### Calculated values of mean nearest-neighbour distance and energy above the bulk for single layers that contain sulfur

The table lists the mean nearest-neighbour distance and energy above the bulk of 14 single layers that contain sulfur, calculated with SevenNet-l3i5+D3(BJ) in SevenNet 0.13.0.

| crystal | mean nearest-neighbour distance (Å) | energy above the bulk (J/m²) |
|---|---|---|
| Th2SeS5 | 2.5218 | 0.3 |
| HfS2 | 2.5413 | 0.4 |
| GaInS2 | 2.4398 | 0.3 |
| In6TeSe4S | 2.6519 | 0.3 |
| Mo2Se3S | 2.4733 | 0.5 |
| Ga4In2SeS5 | 2.4047 | 0.3 |
| Ga4Se3S | 2.4217 | 0.3 |
| ScTaS6 | 2.2981 | 0.4 |
| SnS2 | 2.5818 | 0.3 |
| ZrHf3S8 | 2.5427 | 0.4 |
| GaS | 2.3425 | 0.3 |
| WMoSe2S2 | 2.4538 | 0.5 |
| ZrHfSe3S | 2.6128 | 0.4 |
| ZrHfS4 | 2.5489 | 0.4 |

The data gave no indication that the mean nearest-neighbour distance and the energy above the bulk were related. With 2.6519 Å, In6TeSe4S showed the largest mean nearest-neighbour distance of all entries. At the other end, the mean nearest-neighbour distance of ScTaS6 was 2.2981 Å.